Bromine-doped crystals: distance to the site's neighbours and change in volume per atom

The table covers 8 bromine-doped crystals. Each row gives the distance to the site's neighbours and change in volume per atom as calculated with CHGNet 0.3.0+D3(BJ) in the chgnet package.

```
crystal     crystal structure                      defect  mean distance to neighbours (Å)  change in volume (%)
AlS                    P6_3mc  Br-doped, cell of 48 atoms                           2.4994                  0.39
LiI                  wurtzite  Br-doped, cell of 36 atoms                           2.4883                 −1.27
HfSnSe4                 P-3m1  Br-doped, cell of 24 atoms                           2.9192                  1.21
Hg6TeSe3S2               P3m1  Br-doped, cell of 48 atoms                           2.8807                  0.76
ZrHfSe2S2                P3m1  Br-doped, cell of 24 atoms                           2.7643                  0.41
Al2SeS                  P-6m2  Br-doped, cell of 32 atoms                           2.5408                  0.27
Sn4Se5S3                   Cm  Br-doped, cell of 24 atoms                           2.8899                  2.29
BaClF                  P4/nmm  Br-doped, cell of 24 atoms                           3.3646                  1.14
```

There is a tendency for the distance to the site's neighbours to be larger where the change in volume per atom is larger. The trend breaks for Br-doped Sn4Se5S3 and Br-doped BaClF. Although Br-doped Sn4Se5S3 has the larger change in volume per atom of the two (2.29 % and 1.14 %), its distance to the site's neighbours is smaller, at 2.8899 Å against 3.3646 Å.